Calculated work function, net spin moment per atom and surface energy across films that contain manganese

The table below lists work function, net spin moment per atom and surface energy for 8 films that contain manganese, all calculated with PBEsol in GPAW 26.7.0.

| crystal | crystal structure | film | work function (eV) | net moment per atom (μB) | surface energy (J/m²) |
|---|---|---|---|---|---|
| MnBi(10-10) | NiAs type | 14.6 Å | 4.37 | 1.7 | 0.9 |
| MnCu2Sn(001) | Cmcm | 8.6 Å | 4.39 | 0.9 | 1.2 |
| MnSb(11-20) | NiAs type | 4.0 Å | 4.48 | 1.4 | 0.9 |
| TiVMnCo(110) | P4mm | 8.2 Å | 4.55 | 0.0 | 2.6 |
| Mn3Sn(0001) | P6_3/mmc | 6.4 Å | 4.55 | 1.4 | 2.0 |
| MnGa(110) | P4/mmm | 15.1 Å | 4.62 | 1.3 | 1.7 |
| MnTe(11-20) | NiAs type | 4.1 Å | 4.69 | 2.1 | 0.4 |
| MnRh2Ge(110) | Heusler | 8.5 Å | 4.77 | 1.1 | 1.6 |

At one end of the net spin moment per atom range we find MnTe(11-20) with 2.1 μB, and at the other end TiVMnCo(110) with 0.0 μB. For most of these crystals, a higher surface energy goes along with a smaller net spin moment per atom. The tendency does not hold for Mn3Sn(0001) and MnCu2Sn(001). The surface energy is 2.0 J/m² for Mn3Sn(0001) and 1.2 J/m² for MnCu2Sn(001), while the net spin moment per atom is 1.4 μB and 0.9 μB respectively, so the net spin moment per atom of Mn3Sn(0001) is larger.